# The lattice parameter a, minimum optical phonon frequency and maximum zone-centre phonon frequency without LO shift of crystals of space group P4/nmm that contain silicon

None of the numbers below were measured. The lattice parameter a, minimum optical phonon frequency and maximum zone-centre phonon frequency without LO shift of these 10 crystals of space group P4/nmm that contain silicon were calculated with r2SCAN in the unnamed code.

| crystal | a (Å) | min. optical phonon at Γ (cm⁻¹) | max. phonon at Γ, no LO shift (cm⁻¹) |
|---|---|---|---|
| ZrCuSi2 | 3.692 | 142 | 359.1 |
| WSiGe | 3.266 | 127 | 412.9 |
| VSiGe | 3.187 | 157 | 376.8 |
| ThIr2Si2 | 4.177 | 78 | 434.1 |
| MoSiGe | 3.259 | 155 | 402.3 |
| LaFeSi | 4.083 | 95 | 384.4 |
| LuTiSi | 3.971 | 95 | 308.9 |
| HfSiSe | 3.608 | 89 | 341.5 |
| NaCdSi | 4.290 | 83 | 250.5 |
| NaSiSn | 4.822 | 59 | 252.5 |

Of all the crystals here, NaSiSn has the largest lattice parameter a (4.822 Å) and VSiGe the smallest (3.187 Å). Crystals with a higher minimum optical phonon frequency tend to have a smaller lattice parameter a, though not in every case.

Compare LaFeSi with HfSiSe. LaFeSi has a higher minimum optical phonon frequency, 95 cm⁻¹ against 89 cm⁻¹, and still its lattice parameter a, at 4.083 Å, is larger than that of HfSiSe, at 3.608 Å. The 3 crystals that contain germanium have a mean lattice parameter a of 3.237 Å, compared with 4.092 Å for the rest.